**How films that contain niobium compare in work function and density of states near the Fermi level**

Using the unnamed code and r2SCAN+SOC, we calculated the work function and density of states near the Fermi level for 10 films that contain niobium, and the table shows the results. For the geometry, an earlier relaxation with PBEsol was used.

```
crystal            crystal structure                     film  work function (eV)  DOS within 0.2 eV of the Fermi level (states/eV per atom)
Zr2NbC2N(10-10)                P-3m1                    8.4 Å                3.70                                                      0.439
NbMoAs2(10-10)                 P-3m1                   11.5 Å                4.65                                                      0.518
Nb4CN2(100)                    I-4m2                    8.8 Å                3.24                                                      0.493
Zr3Nb2C5(110)                      –   8 Å, Nb at the surface                4.20                                                      0.381
HfTi2NbN4(010)                  C2/m                    7.6 Å                3.14                                                      0.548
NbAlMo(11-20)                   P3m1                   11.3 Å                4.42                                                      0.692
TaNbN2(11-20)                  P-6m2                    7.4 Å                4.03                                                      0.355
NbVN2(110)                    Cmc2_1                    7.9 Å                2.79                                                      0.567
TaNbC2(10-10)                  P-3m1                   10.8 Å                4.59                                                      0.403
Ta2NbSi3C6(11-20)                  –  10 Å, Nb at the surface                3.90                                                      0.211
```

Whatever the density of states near the Fermi level, the work function seems to go its own way in this table. The 5 crystals that contain nitrogen have a mean work function of 3.38 eV, compared with 4.35 eV for the rest. No crystal in the table exceeds the work function of NbMoAs2(10-10), at 4.65 eV, and none falls below that of NbVN2(110), at 2.79 eV.